Calculated with revTPSS in VASP, the band gap, electron affinity and ionisation energy of 7 films that contain oxygen are listed here. Before these calculations, all structures had been relaxed with r2SCAN.

```
crystal	crystal structure	film	band gap (eV)	electron affinity (eV)	ionisation energy (eV)
Li2SiO3(110)	Cmc2_1	14.0 Å	4.6	1.2	5.743
SiGeO4(001)	P-42_1m	5.6 Å	3.2	4.8	8.033
Ag4WO4(001)	I4/mmm	9.7 Å	1.4	3.8	5.210
GeO2(001)	rutile	4.3 Å	0.9	6.0	6.914
MgSiO3(0001)	R-3	4.6 Å	3.3	1.0	4.300
NaIO4(001)	I4_1/a	5.9 Å	2.8	5.5	8.290
MgTi2O5(001)	Cmcm	15.0 Å	2.4	3.6	6.028
```

Crystals with a higher ionisation energy mostly have a larger electron affinity as well. The tendency fails for Li2SiO3(110) and Ag4WO4(001): ionisation energy 5.743 eV against 5.210 eV, electron affinity 1.2 eV against 3.8 eV. The crystal with the higher ionisation energy, Li2SiO3(110), has the smaller electron affinity. Ionisation energy ranges from 4.300 eV for MgSiO3(0001) to 8.290 eV for NaIO4(001).